The table lists the volume per atom, minimum optical phonon frequency and maximum zone-centre phonon frequency without LO shift of 11 crystals of space group Amm2, calculated with MACE-MPA-0 in MACE 0.3.16.

```
crystal     volume per atom (Å³)  min. optical phonon at Γ (cm⁻¹)  max. phonon at Γ, no LO shift (cm⁻¹)
In2Cu3Ag                    16.4                              -37                                 173.6
Al2Ni2CuAg                  15.7                              -46                                 355.1
MgCd2PbO4                   17.7                              -28                                 471.2
ScPb2BiO6                   15.4                              -46                                 570.0
Hf3VCN3                     11.2                               91                                 574.7
AlFeBi2O6                   14.3                               62                                 643.0
ZrHf2NbO8                   11.3                               65                                 660.2
Zr2HfSnO8                   11.7                              -56                                 672.9
MoTeSeO9                    13.6                             -345                                 810.4
Li2NbBiO6                   15.5                               62                                 835.5
YTi2CoH6                     8.6                               93                                1492.4
```

With 17.7 Å³, MgCd2PbO4 has the largest volume per atom in the table, while YTi2CoH6 has the smallest, 8.6 Å³. A larger volume per atom usually goes together with a lower maximum zone-centre phonon frequency without LO shift in this table. Li2NbBiO6 has a larger volume per atom than Hf3VCN3 (15.5 Å³ against 11.2 Å³), but its maximum zone-centre phonon frequency without LO shift is higher (835.5 cm⁻¹ against 574.7 cm⁻¹). The mean volume per atom is 11.4 Å³ for the 3 crystals that contain hafnium and 14.7 Å³ for all other crystals in the table.

The table reports imaginary phonon frequencies as negative values. Any such value means that the structure is unstable in its present form.